Films that contain mercury: density of states near the Fermi level and work function

Below are density of states near the Fermi level and work function of 15 films that contain mercury, calculated with PBEsol using VASP 6.6.1.

| crystal | crystal structure | film | DOS within 0.2 eV of the Fermi level (states/eV per atom) | work function (eV) |
|---|---|---|---|---|
| HgPt3(111) | Cu3Au type | 11.5 Å | 1.0 | 5.324 |
| HgTe(100) | I-4m2 | 5.9 Å | 0.4 | 5.011 |
| HgRu2Si(110) | P4/mmm | 8.3 Å | 1.1 | 4.830 |
| HgPtSn(110) | half-Heusler | 11.3 Å | 0.5 | 4.624 |
| AlAuHg(001) | – | 9 Å, Hg at the surface | 0.4 | 4.618 |
| Al21Ag5Hg2(11-20) | – | 10 Å, Hg at the surface | 0.4 | 4.275 |
| In2Hg(100) | I4/mmm | 6.8 Å | 0.5 | 4.196 |
| InHg2(100) | I4/mmm | 7.3 Å | 0.5 | 4.154 |
| Mg2AgHg3(001) | – | 14 Å, Ag at the surface | 0.4 | 4.145 |
| Mg2CdHg3(001) | – | 14 Å, Cd at the surface | 0.4 | 4.031 |
| LaHg2(11-20) | P6/mmm | 12.5 Å | 0.9 | 3.925 |
| Mg2Hg3Pb(001) | – | 14 Å, Pb at the surface | 0.3 | 3.693 |
| YHg(110) | CsCl type | 13.0 Å | 1.0 | 3.661 |
| K5In2Hg8(110) | – | 11 Å, In at the surface | 0.6 | 3.130 |
| La2CdHg(110) | – | 11 Å, Hg at the surface | 1.1 | 3.000 |

Sorting the table by work function leaves the density of states near the Fermi level without any clear pattern. Mg2Hg3Pb(001) and YHg(110) match closely in work function (3.693 eV, 3.661 eV) and still differ clearly in density of states near the Fermi level (0.3 states/eV per atom, 1.0 states/eV per atom). Work function ranges from 3.000 eV for La2CdHg(110) up to 5.324 eV for HgPt3(111).